## Fluorine interstitials, calculated maximum shift of a host atom and defect formation energy

Below are maximum shift of a host atom and defect formation energy of 15 fluorine interstitials. We calculated them with UPET at the PET-MAD-S 1.6 level.

\begin{tabular}{lrrrr}
\hline
crystal & crystal structure & defect & max. shift of a host atom (Å) & defect formation energy (eV) \\
\hline
Si4Ge5Sn & I-4m2 & F interstitial, cell of 31 atoms & 0.1 & -1.98 \\
BaCaGa4P4 & P-3m1 & F interstitial, cell of 31 atoms & 0.2 & -3.75 \\
SiGe7 & P3m1 & F interstitial, cell of 33 atoms & 0.0 & -2.23 \\
Ge5Sn3 & R3m & F interstitial, cell of 33 atoms & 0.1 & -2.19 \\
Al8Sb4As3P & C2 & F interstitial, cell of 33 atoms & 0.4 & -3.26 \\
WSi2 & I4/mmm & F interstitial, cell of 28 atoms & 0.4 & 4.42 \\
Ge & P4\_32\_12 & F interstitial, cell of 25 atoms & 0.7 & -2.30 \\
Si3Ge & R3m & F interstitial, cell of 33 atoms & 0.3 & -1.90 \\
Al3GaIn2N6 & Cm & F interstitial, cell of 37 atoms & 0.1 & -0.54 \\
TaC & zinc blende & F interstitial, cell of 33 atoms & 0.1 & -1.55 \\
Al2SbP & R3m & F interstitial, cell of 29 atoms & 0.4 & -3.41 \\
Al5InAs6 & P-3m1 & F interstitial, cell of 37 atoms & 2.0 & -2.80 \\
Ga4P3N & P-43m & F interstitial, cell of 33 atoms & 0.1 & -1.75 \\
MoB4 & Immm & F interstitial, cell of 26 atoms & 0.8 & 1.93 \\
TaSiC2 & P6\_3mc & F interstitial, cell of 33 atoms & 0.2 & -1.77 \\
\hline
\end{tabular}

Sorting by defect formation energy does not bring any clear order into the maximum shift of a host atom. All defects here carry no charge. The energies assume atoms are exchanged with the pure elements.